## Formation energy, volume per atom and maximum atomic spin moment for a set of crystals that contain fluorine

For this exercise we took 13 crystals that contain fluorine and calculated their formation energy, volume per atom and maximum atomic spin moment with PBE+U, using VASP. The results are in the table.

```
crystal                formation energy (eV/atom)  volume per atom (Å³)  max. spin moment of an atom (μB)
Cs3Zn2FeF9 (P6_3/mmc)                       -2.78                 16.71                              3.79
LiCoPtF6 (Cc)                               -2.14                 11.90                              2.77
K2MnCoF8 (P2_1/c)                           -2.77                 14.63                              3.79
Li3Cr2CuF12 (P-3)                           -2.79                 10.97                              2.73
LiMn6Ag2F18 (P321)                          -2.62                 13.08                              4.63
Mg2NiF6 (P4_2/mnm)                          -3.35                 11.35                              1.85
RbCrF5 (P1)                                 -2.89                 16.80                              2.02
KMn4O5F (P-4m2)                             -1.86                 12.74                              4.21
Cs2KCo2F9 (P6_3/mmc)                        -2.64                 18.06                              3.23
SrV2F8 (C2/m)                               -3.40                 11.57                              1.92
RbKCo2F8 (Pmmn)                             -2.57                 15.29                              3.23
In2FeNiF7 (Imm2)                            -2.31                 15.69                              4.39
RbMnPdF5 (Imma)                             -2.49                 17.07                              4.64
```

The highest formation energy in the table belonged to KMn4O5F, with -1.86 eV/atom, and the lowest to SrV2F8, with -3.40 eV/atom. When we sorted the crystals by formation energy, the maximum atomic spin moment mostly rose along with it: where the formation energy was higher, the maximum atomic spin moment was usually larger too. The trend did not hold for every pair. LiCoPtF6 had the higher formation energy (-2.14 eV/atom against -2.62 eV/atom), yet its maximum atomic spin moment (2.77 μB) was smaller than that of LiMn6Ag2F18 (4.63 μB).

It is worth keeping in mind that these calculations said nothing about whether every crystal here can be made. Some are known only on paper.